Table of net spin moments per atom for crystals that contain indium

For 11 crystals that contain indium we computed the net spin moments per atom with PBEsol in GPAW, and the results are collected in the table. The mean atomic mass is included for reference and is simply worked out from the formula of each crystal.

```
crystal                net moment per atom (μB)  mean atomic mass (u)
InCo3Cu3Ag3Pd2 (P3m1)                       0.4                  84.9
MnInCu4 (P6_3mc)                            0.7                  70.7
InCoCuAg (P3m1)                             0.4                  86.3
Al2InFe3Co6 (Immm)                          1.2                  57.5
CrInF5 (Immm)                               0.6                  37.4
ZnIn4NiO8 (F-43m)                           0.1                  50.8
InFe4AuSe8 (F-43m)                          0.3                  83.4
Mn3In2Ru3C2 (P-4m2)                         0.6                  72.2
Mn3InN (Pm-3m)                              0.6                  58.7
In2Co3Cu3Ag3Pd (P3m1)                       0.4                  85.6
TiIn3O6 (R3)                                0.0                  48.8
```

The largest net spin moment per atom belongs to Al2InFe3Co6 (1.2 μB), the smallest net spin moment per atom to TiIn3O6 (0.0 μB). We looked for a trend between the net spin moment per atom and the mean atomic mass here and found none worth stating.